The table lists mean nearest-neighbour distance, density of states near the Fermi level and lattice parameter c for 11 crystals of space group I4mm. All values were calculated with AM05 in VASP.

```
crystal  mean nearest-neighbour distance (Å)  DOS within 0.2 eV of the Fermi level (states/eV per atom)  c (Å)
InCuSn                                 2.824                                                       0.42  12.18
MgGa3Pt                                2.581                                                       0.33  12.07
AlCuSn                                 2.681                                                       0.37  11.63
GaCuSn                                 2.696                                                       0.39  11.56
CdIrSi3                                2.506                                                       0.38  10.85
BaGa3Pt                                2.704                                                       0.49  10.60
SrGa3Pt                                2.650                                                       0.41  10.58
LaGa3Pt                                2.616                                                       0.45  10.45
CaIrSi3                                2.493                                                       0.37   9.85
LaIrSi3                                2.522                                                       0.32   9.80
ScIrSi3                                2.433                                                       0.32   9.77
```

Crystals with a higher density of states near the Fermi level mostly have a larger mean nearest-neighbour distance as well. LaGa3Pt and GaCuSn go against the tendency. The density of states near the Fermi level is higher for LaGa3Pt, at 0.45 states/eV per atom against 0.39 states/eV per atom. Its mean nearest-neighbour distance is still smaller, at 2.616 Å against 2.696 Å. A further exception is CdIrSi3 compared with MgGa3Pt. The density of states near the Fermi level of CdIrSi3 is higher: 0.38 states/eV per atom versus 0.33 states/eV per atom. Its mean nearest-neighbour distance is still smaller: 2.506 Å versus 2.581 Å.